The work function, surface energy and mean nearest-neighbour distance of 8 films that contain copper were computed with PBEsol. VASP was used for all runs, and the table shows the results.

| crystal | crystal structure | film | work function (eV) | surface energy (J/m²) | mean nearest-neighbour distance (Å) |
|---|---|---|---|---|---|
| TiAl2Cu(100) | Pmn2_1 | 8.2 Å | 4.37 | 1.75 | 2.583 |
| TiCoCu2(110) | P4mm | 8.6 Å | 4.61 | 1.74 | 2.368 |
| NiCu2Ag(110) | P4mm | 3.8 Å | 4.88 | 1.68 | 2.413 |
| AlCu(110) | P4/mmm | 4.0 Å | 4.57 | 1.40 | 2.511 |
| Al4CuPt(101) | P4/mmm | 6.7 Å | 4.27 | 1.30 | 2.455 |
| CuAu3(111) | Cu3Au type | 11.5 Å | 5.25 | 1.09 | 2.760 |
| Al7Cu(110) | Pmmm | 6.8 Å | 3.99 | 0.92 | 2.714 |
| ScCu2IN2(11-20) | P-6m2 | 8.1 Å | 4.41 | 0.60 | 2.080 |

No clear link between the surface energy and the work function appears in these results. At the top of the range in surface energy is TiAl2Cu(100), with 1.75 J/m². At the bottom is ScCu2IN2(11-20), with 0.60 J/m².